# Calculated maximum atomic spin moments of crystals of 5 elements

This section reports the maximum atomic spin moments of 8 crystals of 5 elements. The values were computed at the SCAN level using VASP. Each crystal structure had first been relaxed using PBE. Unlike the other columns, the mean atomic mass comes from the formula alone.

| crystal | structure | mean atomic mass (u) | max. spin moment of an atom (μB) |
|---|---|---|---|
| BaSrCu4B4O12 | I422 | 32.5 | 0.66 |
| Cr2FeCoMo2B4 | P2/m | 45.4 | 1.89 |
| ZrTi2TaVN5 | Imm2 | 48.9 | 1.90 |
| BaYCuAgO5 | P4mm | 53.1 | 0.32 |
| Mn6ZnHgCN | P4mm | 62.2 | 3.49 |
| BaSrCrBiSe6 | F-43m | 96.0 | 2.93 |
| BaSrFeBiSe6 | F-43m | 96.4 | 3.24 |
| CsCrAsPTe7 | P1 | 107.6 | 3.11 |

Crystals with a higher mean atomic mass tend to have a larger maximum atomic spin moment as well. The tendency does not hold for BaYCuAgO5 and Cr2FeCoMo2B4: BaYCuAgO5 has the higher mean atomic mass, 53.1 u against 45.4 u, but a smaller maximum atomic spin moment, 0.32 μB against 1.89 μB.